In what follows, 14 point defects in crystals that contain cobalt are compared by their maximum atomic spin moment and distance to the site's neighbours, all calculated with PBE in GPAW.

```
crystal   crystal structure                                         defect  max. spin moment of an atom (μB)  mean distance to neighbours (Å)
GaCo              CsCl type                     Al-doped, cell of 32 atoms                              0.06                             2.50
ScCoSn                 Fmmm                                         25% Ni                              0.12                             2.73
Co6WMo                P-6m2                                       16.7% Ni                              0.30                             2.54
Al2CoNi              P4/mmm                                         25% Au                              0.66                             2.65
Co2B                 I4/mcm                     Cl-doped, cell of 24 atoms                              1.06                             2.30
VCo2Sn              Heusler                     Al-doped, cell of 32 atoms                              1.24                             2.49
NbCoPb                 Imm2  25% Fe, +3% biaxial strain in the (110) plane                              1.28                             2.65
YGa5Co               P4/mmm                     Mn-doped, cell of 28 atoms                              1.48                             2.49
FeCo2Sn3               Pmma                                       16.7% Ge                              1.60                             2.55
Co2NiCu3              P-3m1                                         25% Pd                              1.76                             2.63
CoCu                  P-3m1                                       8.33% Ag                              1.77                             2.60
Co3Ni4Pt             P4/mmm                                         25% Cu                              1.80                             2.62
Fe2CoNi              P4/mmm                                         25% Cu                              2.75                             2.65
FeCoNiPt               Pmmm  25% Au, −1% biaxial strain in the (001) plane                              2.88                             2.63
```

Across these crystals, the distance to the site's neighbours does not follow the maximum atomic spin moment in any evident way.